We have now calculated the density of states near the Fermi level and maximum atomic spin moment for 9 point defects in crystals that contain oxygen, using r2SCAN in GPAW 26.7.0, and the results are collected in the table.

| crystal | crystal structure | defect | DOS within 0.4 eV of the Fermi level (states/eV per atom) | max. spin moment of an atom (μB) |
|---|---|---|---|---|
| Cu3Sn4O12 | Im-3 | 25% Ge | 0.23 | 0.24 |
| CaRhO3 | Cmcm | 16.7% N | 0.22 | 0.26 |
| SrRuO3 | I4/mcm | 16.7% N | 0.29 | 0.37 |
| Sr2ZrRuO6 | I4/m | 16.7% F | 0.22 | 0.79 |
| NiO | rock salt | Ni vacancy, cell of 31 atoms | 0.24 | 1.69 |
| TaNbV2O8 | Cmm2 | Nb-on-V antisite (site 2 of 2), cell of 24 atoms | 0.27 | 2.16 |
| CrO2 | P4_2/mnm | H interstitial, cell of 25 atoms | 0.25 | 2.26 |
| Ba2NbFeO6 | P4/mmm | 16.7% Cl | 0.21 | 3.64 |
| FeCo2O4 | Imma | 25% Mn | 0.23 | 4.29 |

The density of states near the Fermi level is highest for SrRuO3 with 16.7% N and lowest for Ba2NbFeO6 with 16.7% Cl, with values of 0.29 states/eV per atom and 0.21 states/eV per atom. We see no clear relation between the maximum atomic spin moment and the density of states near the Fermi level in this table.